In this experiment 10 crystals of three elements were calculated with vdW-DF-C09 in SIESTA, and their density, effective electron mass and volume per atom are set out below. The column of mean atomic mass derives from the formula alone, not from the calculations.

| crystal | mean atomic mass (u) | density (g/cm³) | electron mass (mₑ) | volume per atom (Å³) |
|---|---|---|---|---|
| ZrHfO4 (P-4m2) | 56 | 8.33 | 0.816 | 11.085 |
| YAl3P4 (Cm) | 37 | 2.64 | 0.597 | 23.124 |
| LaScO3 (P-6m2) | 46 | 4.17 | 0.512 | 18.460 |
| KNbO3 (cubic perovskite) | 36 | 4.69 | 0.367 | 12.742 |
| CuBiO2 (Immm) | 76 | 7.72 | 0.340 | 16.383 |
| SnSiO4 (Pmn2_1) | 35 | 5.76 | 0.281 | 10.128 |
| HfPbO3 (cubic perovskite) | 87 | 10.25 | 0.266 | 14.058 |
| Mg2SeS (P3m1) | 40 | 2.66 | 0.218 | 24.950 |
| YGa5N6 (Cm) | 43 | 5.73 | 0.166 | 12.602 |
| AgGaS2 (I-42d) | 60 | 4.66 | 0.139 | 21.549 |

The highest density belongs to HfPbO3 (10.25 g/cm³) and the lowest to YAl3P4 (2.64 g/cm³). The density and the volume per atom broadly run against each other: crystals whose density is higher mostly have a smaller volume per atom.

A departure from this is found for HfPbO3 and SnSiO4. Although the density of HfPbO3 is higher (10.25 g/cm³ versus 5.76 g/cm³), its volume per atom is larger (14.058 Å³ versus 10.128 Å³). HfPbO3 takes up more room per atom than SnSiO4, yet it is denser. The reason is that its atoms are heavier on average, 87 u as opposed to 35 u. The density hardly separates KNbO3 (4.69 g/cm³) from AgGaS2 (4.66 g/cm³), yet the volume per atom does, at 12.742 Å³ and 21.549 Å³.